**Notes on crystals of space group P-43m that contain antimony: band gap, lattice parameter a and formation energy**

We look at 6 crystals of space group P-43m that contain antimony in this table. The band gap, lattice parameter a and formation energy were calculated with LDA, using SIESTA.

| crystal | band gap (eV) | a (Å) | formation energy (eV/atom) |
|---|---|---|---|
| Zr4CoIr3Sb4 | 1.284 | 6.195 | -0.8659 |
| Hf4CoIr3Sb4 | 1.269 | 6.157 | -0.8282 |
| Ti4CoIr3Sb4 | 0.859 | 6.004 | -0.6958 |
| In4Sb3P | 0.000 | 6.314 | -0.0859 |
| Ga4BiSb3 | 0.000 | 6.135 | -0.0825 |
| Ga4Bi3Sb | 0.000 | 6.245 | 0.0064 |

Compare the formation energy with the band gap. On the whole, a higher formation energy comes with a smaller band gap. The mean band gap is 1.137 eV for the 3 crystals that contain iridium. It is 0.000 eV for all the others. In the series Ti4CoIr3Sb4 0.859 eV, Zr4CoIr3Sb4 1.284 eV, Hf4CoIr3Sb4 1.269 eV, one element moves down its group. The band gap goes up at some steps and down at others.